## Calculated surface energy, ionisation energy and band gap of films with (10-10) faces

The table lists the surface energy, ionisation energy and band gap of 13 films with (10-10) faces, calculated with r2SCAN in VASP.

```
crystal         crystal structure    film  surface energy (J/m²)  ionisation energy (eV)  band gap (eV)
MgS(10-10)                 P6_3mc   6.9 Å                    0.7                     6.9           3.37
ZnS(10-10)               wurtzite   9.8 Å                    0.5                     6.2           2.84
HgSe(10-10)                P3_121   9.8 Å                    0.3                     6.1           1.51
MgTe(10-10)             NiAs type  10.9 Å                    0.5                     5.9           1.85
ZnO(10-10)               wurtzite  11.2 Å                    1.1                     5.9           1.26
CdPbSe2(10-10)             P6_3mc   7.3 Å                    0.2                     5.5           1.80
NaLaTe2(10-10)               R-3m   7.9 Å                    0.7                     5.5           1.90
MgZnSe2(10-10)               R-3m   7.7 Å                    0.7                     5.3           0.76
BP(10-10)                wurtzite  13.8 Å                    1.6                     5.1           0.67
GaSb(10-10)              wurtzite  11.2 Å                    0.5                     4.7           0.63
Mg3Se2S(10-10)              P-3m1   9.8 Å                    1.1                     4.5           1.08
Mg2SnS3(10-10)              P-3m1  13.1 Å                    0.7                     4.3           1.37
ZrHfC2(10-10)                R-3m   3.8 Å                    2.9                     3.7           0.56
```

Among these crystals, the band gap is largest for MgS(10-10), at 3.37 eV, and smallest for ZrHfC2(10-10), at 0.56 eV. The ionisation energy and the band gap tend to rise together: a higher ionisation energy usually comes with a larger band gap. HgSe(10-10) and NaLaTe2(10-10) run against this tendency. The ionisation energy is 6.1 eV for HgSe(10-10) and 5.5 eV for NaLaTe2(10-10), but the band gap of HgSe(10-10), 1.51 eV, is smaller than that of NaLaTe2(10-10), 1.90 eV.